# Table: band gaps of crystals that contain sulfur

Using the unnamed code at the HISS level, we calculated the band gaps of 19 crystals that contain sulfur. The values are listed below. The crystal structures had been relaxed with r2SCAN+D3(BJ) before these calculations were carried out. The mean atomic mass is not a result of the calculations. It follows directly from the chemical formula. Some of the crystals considered here are hypothetical, and calculations of this sort do not reveal which of them could be made.

```
crystal     structure  mean atomic mass (u)  band gap (eV)
Sb4Te4SeS        P2/m                 110.8           0.55
Sb2Se2S          R-3m                  86.7           0.46
Pt2Sn3S10        C2/m                  71.1           2.45
NbSn3S8         P-3m1                  58.8           0.00
Nb2Sn3S10        C2/m                  57.5           0.56
NbS2         P6_3/mmc                  52.3           0.00
ZrTiSe2S2          Cm                  60.2           1.02
Sn2Te3S          Fmm2                 108.7           0.79
Zr3TiSe4S4         Cm                  63.8           1.32
Bi3SbSe4S2         Pm                 112.9           0.87
GaS               R3m                  50.9           2.65
TaNbS4          P-6m2                  67.0           0.00
SnS2         P4_2/nmc                  60.9           2.56
TaNbS4          P-3m1                  67.0           0.00
H2C7S6            P-1                  18.6           2.40
TaS2         P6_3/mmc                  81.7           0.00
ZrSeS          P6_3mc                  67.4           1.73
NiS2           P6_3mc                  40.9           0.00
SiS            Cmc2_1                  30.1           1.08
```

For this set of crystals, the mean atomic mass neither rises nor falls consistently with the band gap. Averaged over the 5 crystals that contain niobium, the band gap is 0.11 eV. The remaining crystals average 1.28 eV.